Work function, density of states near the Fermi level and surface energy of films with (001) faces: calculated values

For 12 films with (001) faces, I calculated the work function, density of states near the Fermi level and surface energy with PBE in ABINIT 10.8.3. The results are in the table below.

| crystal | crystal structure | film | work function (eV) | DOS within 0.2 eV of the Fermi level (states/eV per atom) | surface energy (J/m²) |
|---|---|---|---|---|---|
| ScP(001) | rock salt | 15.9 Å | 4.41 | 0.1 | 0.7 |
| ZrC(001) | rock salt | 11.8 Å | 4.09 | 0.2 | 1.6 |
| ZrN(001) | rock salt | 13.8 Å | 2.35 | 0.3 | 1.3 |
| MoO2(001) | P4_2/mnm | 4.8 Å | 3.21 | 0.3 | 1.3 |
| MoSi2(001) | I4/mmm | 11.8 Å | 4.47 | 0.4 | 2.3 |
| PtSi(001) | Pnma | 15.0 Å | 4.77 | 0.4 | 1.5 |
| TiSi2(001) | Cmcm | 8.9 Å | 4.51 | 0.4 | 1.6 |
| VO2(001) | P4_2/mnm | 5.7 Å | 4.83 | 0.5 | 1.0 |
| WSi2(001) | I4/mmm | 7.9 Å | 4.52 | 0.6 | 2.4 |
| Ta(001) | bcc | 5.0 Å | 3.72 | 0.8 | 2.5 |
| Zr2Ag(001) | I4/mmm | 12.1 Å | 3.74 | 1.4 | 2.3 |
| AlCo2Bi(001) | P2_1 | 15.0 Å | 4.07 | 1.5 | 0.8 |

- The largest work function belongs to VO2(001) (4.83 eV), and the smallest work function to ZrN(001) (2.35 eV).
- In this table, the work function and the density of states near the Fermi level do not appear to be related in any clear way.
- The work function is 3.72 eV for Ta(001) and 3.74 eV for Zr2Ag(001), practically the same. The density of states near the Fermi level, by contrast, is 0.8 states/eV per atom and 1.4 states/eV per atom respectively.
- Averaged over the 3 crystals that contain zirconium, the work function is 3.39 eV. For the remaining crystals it is 4.28 eV.